For 7 crystals that contain tin, the Debye temperature and maximum zone-centre phonon frequency without LO shift were calculated with MACE at the MACE-MPA-0 level and are given in the table.

```
crystal             elastic Debye temperature (K)  max. phonon at Γ, no LO shift (cm⁻¹)
SiGe2SnO8 (Pmmm)                            706.0                                   849
Ba2SrSn3O9 (Cmmm)                           479.3                                   695
SnC (zinc blende)                           354.2                                   409
MnCoSn2 (P2/m)                              338.3                                   234
Co3Cu3Sn2 (Pmm2)                            316.0                                   213
CuAuSn2 (Pnnm)                              175.0                                   189
CuAu2Pd3Sn2 (Pmm2)                          168.2                                   158
```

With 849 cm⁻¹, SiGe2SnO8 has the highest maximum zone-centre phonon frequency without LO shift in the table, while CuAu2Pd3Sn2 has the lowest, 158 cm⁻¹. When the crystals are ranked by Debye temperature, their ranking by maximum zone-centre phonon frequency without LO shift is identical. The mean maximum zone-centre phonon frequency without LO shift is 187 cm⁻¹ for the 3 crystals that contain copper and 547 cm⁻¹ for all other crystals in the table. Whether all of these crystals can actually be made is not shown by such calculations. Several exist only on paper.